We calculate the maximum shift of a host atom and outward shift of the neighbours of 14 point defects in crystals that contain platinum with EAM, using LAMMPS, and collect the results in the table below.

| crystal | crystal structure | defect | max. shift of a host atom (Å) | mean outward shift of neighbours (Å) |
|---|---|---|---|---|
| Fe3Pt | Cu3Au type | Fe vacancy (site 1 of 2), cell of 31 atoms | 0.17 | −0.031 |
| FeCo2Pt | Pmmm | Co vacancy, cell of 31 atoms | 0.13 | −0.037 |
| Fe12PdPt3 | I4/mmm | Fe vacancy (next to 8 Fe and 4 Pt), cell of 31 atoms | 0.13 | −0.032 |
| Pd2Pt | P-3m1 | Pt vacancy, cell of 23 atoms | 0.09 | −0.043 |
| Fe6CoPt | P4/mmm | Co vacancy, cell of 31 atoms | 0.07 | −0.068 |
| Fe6AuPt | P4/mmm | Fe vacancy (next to 8 Fe and 4 Pt), cell of 31 atoms | 0.05 | −0.022 |
| AgPt | R-3m | Pt-on-Ag antisite, cell of 32 atoms | 0.05 | −0.021 |
| Au3Pt | Cu3Au type | Au-on-Pt antisite, cell of 32 atoms | 0.05 | 0.047 |
| FeNi4Pd2Pt | P4mm | Ni vacancy (next to 4 Ni, 4 Pd and 4 Pt), cell of 31 atoms | 0.05 | −0.027 |
| FeNi6Pt | P4/mmm | Pt-on-Ni antisite (next to 4 Fe and 8 Ni), cell of 32 atoms | 0.04 | 0.029 |
| Au2PdPt | P2/m | Pt-on-Au antisite (next to 6 Au, 4 Pd and 2 Pt), cell of 32 atoms | 0.03 | −0.019 |
| FePt3 | Cu3Au type | Fe vacancy, cell of 31 atoms | 0.02 | −0.023 |
| Fe3Ni5Pt4 | Cmmm | Fe-on-Ni antisite (next to 4 Fe, 6 Ni and 2 Pt), cell of 24 atoms | 0.01 | −0.002 |
| Fe3CoNiPt | P3m1 | Co-on-Fe antisite (next to 3 Co, 6 Fe, 3 Ni and 2 Pt), cell of 36 atoms | 0.01 | 0.002 |

As the outward shift of the neighbours rises, the maximum shift of a host atom tends to fall. Compare the Au-on-Pt antisite in Au3Pt and the Fe vacancy in FePt3: the outward shift of the neighbours is 0.047 Å for the Au-on-Pt antisite in Au3Pt and −0.023 Å for the Fe vacancy in FePt3, while the maximum shift of a host atom is 0.05 Å and 0.02 Å. So the Au-on-Pt antisite in Au3Pt has the larger outward shift of the neighbours but a larger maximum shift of a host atom. The 4 crystals that contain nickel have a mean maximum shift of a host atom of 0.03 Å. The others average 0.08 Å.